Calculated maximum shift of a host atom, outward shift of the neighbours and defect formation energy of point defects in crystals that contain tin

This table contains maximum shift of a host atom, outward shift of the neighbours and defect formation energy of 11 point defects in crystals that contain tin. The values come from MACE-MPA-0+D3(BJ) calculations run in MACE.

\begin{tabular}{lrrrrr}
\hline
crystal & crystal structure & defect & max. shift of a host atom (Å) & mean outward shift of neighbours (Å) & defect formation energy (eV) \\
\hline
SnSeS & P6\_3mc & S-on-Se antisite, +1.6\% biaxial strain in the (0001) plane, cell of 24 atoms & 0.04 & -0.03 & -0.19 \\
PtSnSe2S2 & P3m1 & Se-on-Sn antisite, cell of 24 atoms & 0.04 & -0.04 & 2.29 \\
TiPtSn & half-Heusler & Ti-on-Pt antisite, cell of 24 atoms & 0.07 & 0.02 & 3.93 \\
SnS2 & P6\_3mc & S-on-Sn antisite, cell of 24 atoms & 0.15 & -0.13 & 1.57 \\
Si4SnC5 & R3m & C vacancy (site 5 of 5), cell of 29 atoms & 0.17 & -0.12 & -0.66 \\
MgSn3O4 & I4mm & Mg-on-Sn antisite (site 2 of 2), cell of 32 atoms & 0.19 & 0.04 & -1.81 \\
ZnCdSn2O6 & R3 & Cd vacancy, cell of 39 atoms & 0.19 & 0.02 & 4.50 \\
HfSi2SnO8 & I-4m2 & Sn-on-Si antisite (site 2 of 2), cell of 36 atoms & 0.27 & 0.24 & 5.87 \\
SnPbO3 & Cmcm & O vacancy (site 2 of 2), cell of 29 atoms & 0.29 & 0.05 & 3.83 \\
SiGe4SnN8 & R3m & N vacancy (next to 2 Ge, 1 Si and 1 Sn), cell of 27 atoms & 0.40 & -0.02 & 2.61 \\
MgSn5O6 & Cm & O vacancy (site 2 of 3), cell of 35 atoms & 0.55 & 0.17 & 3.94 \\
\hline
\end{tabular}

Where the maximum shift of a host atom is larger, the outward shift of the neighbours is usually larger too. Compared with the Mg-on-Sn antisite in MgSn3O4, the N vacancy in SiGe4SnN8 has a larger maximum shift of a host atom (0.40 Å against 0.19 Å) but a smaller outward shift of the neighbours (−0.02 Å against 0.04 Å), contrary to the tendency. A second exception is the S-on-Sn antisite in SnS2 against the S-on-Se antisite in SnSeS: the maximum shift of a host atom of the S-on-Sn antisite in SnS2 is larger (0.15 Å against 0.04 Å), yet its outward shift of the neighbours is smaller (−0.13 Å against −0.03 Å).

The energies below are for neutral defects and assume that atoms are exchanged with the pure elements.